Films that contain phosphorus with their computed band gap, electron affinity and surface energy

The table below lists the band gap, electron affinity and surface energy of 11 films that contain phosphorus. All values were calculated with PBEsol in Quantum ESPRESSO.

| crystal | crystal structure | film | band gap (eV) | electron affinity (eV) | surface energy (J/m²) |
|---|---|---|---|---|---|
| BiPO4(001) | Cmcm | 14.4 Å | 3.760 | 3.5 | 0.39 |
| AlGa2P3(100) | C2 | 11.6 Å | 1.078 | 4.4 | 0.97 |
| Al2PN(11-20) | R3m | 3.4 Å | 2.643 | 3.3 | 0.54 |
| GaIn3P4(010) | Cm | 4.1 Å | 1.928 | 3.7 | 0.54 |
| In2AsP(110) | I-42d | 8.5 Å | 1.043 | 4.0 | 0.60 |
| CsTlP2S6(100) | Imm2 | 14.2 Å | 1.697 | 4.0 | 0.09 |
| GaAlP2(100) | Pmn2_1 | 5.8 Å | 1.103 | 4.6 | 0.91 |
| Na2PS3(110) | C2/m | 11.1 Å | 2.805 | 2.2 | 0.18 |
| Al2B2PN3(010) | Cm | 5.4 Å | 1.844 | 3.1 | 1.16 |
| Al3Ga2As3P2(11-20) | R3m | 7.9 Å | 1.049 | 4.3 | 0.81 |
| Al2GaP3(010) | Imm2 | 11.6 Å | 1.154 | 4.4 | 1.04 |

Of all entries, GaAlP2(100) has the largest electron affinity (4.6 eV) and Na2PS3(110) has the smallest electron affinity (2.2 eV). The band gap mostly runs against the electron affinity. Crystals whose electron affinity is larger generally show a smaller band gap.

The trend does not hold for GaAlP2(100) compared with In2AsP(110). Although GaAlP2(100) has the larger electron affinity, 4.6 eV against 4.0 eV, its band gap of 1.103 eV is larger than the 1.043 eV of In2AsP(110). Among these crystals, 5 contain gallium. Their mean electron affinity is 4.3 eV, while the rest have a mean electron affinity of 3.4 eV.